### Computed transverse speed of sound and volume per atom of crystals of space group Fmmm

SevenNet-l3i5 calculations with SevenNet were performed for 6 crystals of space group Fmmm, and the resulting transverse speed of sound and volume per atom are given in the table.

| crystal | transverse speed of sound (km/s) | volume per atom (Å³) |
|---|---|---|
| MnCu3O4 | 1.985 | 11.621 |
| Al6NiRh3IrRu | 2.576 | 13.374 |
| TiMo6 | 2.015 | 15.951 |
| Ta3Mo2 | 1.488 | 17.281 |
| Al2Cl3F3 | 4.246 | 17.589 |
| ThPt2Si2 | 1.870 | 18.147 |

A clear connection between volume per atom and transverse speed of sound cannot be established from these data. With 18.147 Å³, the volume per atom of ThPt2Si2 is the largest in the set. The smallest volume per atom, 11.621 Å³, is calculated for MnCu3O4.